### Crystals of space group P6/mmm: calculated volume per atom, density and formation energy

For 14 crystals of space group P6/mmm, we calculated the volume per atom, density and formation energy using PET-OMat-S as implemented in UPET, and the results are collected here.

| crystal | volume per atom (Å³) | density (g/cm³) | formation energy (eV/atom) |
|---|---|---|---|
| In2Bi | 30.3 | 8.008 | 0.054 |
| ThCd2 | 26.0 | 9.718 | −0.179 |
| LuW6Sn6 | 19.9 | 12.775 | 0.211 |
| YIn2Ru3 | 19.5 | 8.817 | 0.083 |
| CaHfPt10 | 18.1 | 16.607 | −0.452 |
| CaHfPd10 | 17.7 | 10.008 | −0.296 |
| LaIr3SiGe | 17.5 | 12.875 | −0.812 |
| LaCu3Pt2 | 17.2 | 11.609 | −0.541 |
| YRu3Si2 | 16.2 | 7.673 | −0.638 |
| HfMn6Ge6 | 14.1 | 8.525 | −0.308 |
| CaHfNi10 | 13.1 | 8.532 | −0.189 |
| ZrCo3B2 | 10.3 | 7.770 | −0.578 |
| ScCo3B2 | 10.2 | 6.578 | −0.543 |
| TiB2 | 8.6 | 4.488 | −1.041 |

The volume per atom and the formation energy broadly rise together: where the volume per atom is larger, the formation energy is mostly higher. An exception appears for LaIr3SiGe and CaHfNi10, where LaIr3SiGe has the larger volume per atom (17.5 Å³ against 13.1 Å³) but a lower formation energy (−0.812 eV/atom against −0.189 eV/atom).

Another counterexample comes from In2Bi and LuW6Sn6. Although In2Bi shows the larger volume per atom of the two, at 30.3 Å³ against 19.9 Å³, its formation energy is lower, with 0.054 eV/atom for In2Bi and 0.211 eV/atom for LuW6Sn6. The volume per atom grows steadily as one element is replaced by the next heavier one in its group (CaHfNi10 13.1 Å³, CaHfPd10 17.7 Å³, CaHfPt10 18.1 Å³). For the 3 crystals that contain boron, the volume per atom averages 9.7 Å³. The other crystals average 19.1 Å³.